Using GPAW, the energy above the bulk and maximum atomic spin moment were calculated at the PBE+D3(BJ) level for 11 sheets that contain nickel, and the values are summarised in the following table.

\begin{tabular}{lrrr}
\hline
crystal & form & energy above the bulk (J/m²) & max. spin moment of an atom (μB) \\
\hline
NiCl2 & 2 layers & 0.24 & 1.48 \\
NiBrCl & single layer & 0.25 & 1.44 \\
NiBr2 & 2 layers & 0.26 & 1.41 \\
NiICl & 2 layers & 0.33 & 1.35 \\
Ga2NiS4 & single layer & 0.31 & 1.28 \\
NiI2 & 4 layers & 0.29 & 1.27 \\
NiPS3 & 2 layers & 0.39 & 1.24 \\
Ni3CuI8 & 2 layers & 0.32 & 1.20 \\
NiPSeS2 & 2 layers & 0.39 & 1.18 \\
Ni2CuI6 & single layer & 0.30 & 1.16 \\
CaNiPI & 3 layers & 0.40 & 0.31 \\
\hline
\end{tabular}

CaNiPI shows the highest energy above the bulk (0.40 J/m²) and NiCl2 the lowest (0.24 J/m²). Crystals with a larger maximum atomic spin moment generally have a lower energy above the bulk. NiICl and Ni2CuI6 depart from this pattern: with 1.35 μB against 1.16 μB, NiICl has the larger maximum atomic spin moment, yet its energy above the bulk of 0.33 J/m² is higher than the 0.30 J/m² found for Ni2CuI6. Averaged over the 3 crystals that contain phosphorus, the energy above the bulk is 0.39 J/m². For the other crystals the mean is 0.29 J/m². Although their maximum atomic spin moments are nearly equal, at 1.18 μB for NiPSeS2 and 1.16 μB for Ni2CuI6, the two crystals differ markedly in energy above the bulk: 0.39 J/m² against 0.30 J/m².